Calculations with PBEsol, performed in the unnamed plane-wave code, provide the bulk modulus and Young's modulus of the 7 crystals of space group P6_3/mmc gathered in the following table.

```
crystal   bulk modulus (GPa)  Young's modulus (GPa)
ThHg2                     91                    100
Ta2Al3Ni                 180                    305
LiNbF3                    52                     19
ThCd3                     78                     54
Al3Co                    136                    178
In3Co                     50                     16
TlBiS2                    47                     57
```

Crystals with a higher Young's modulus tend to have a higher bulk modulus as well. Among the departures from this tendency is TlBiS2. Its Young's modulus of 57 GPa exceeds the 19 GPa of LiNbF3, whereas its bulk modulus (47 GPa) is lower than the 52 GPa found for LiNbF3. Among these crystals, Ta2Al3Ni has the highest bulk modulus, at 180 GPa, while TlBiS2 has the lowest, at 47 GPa.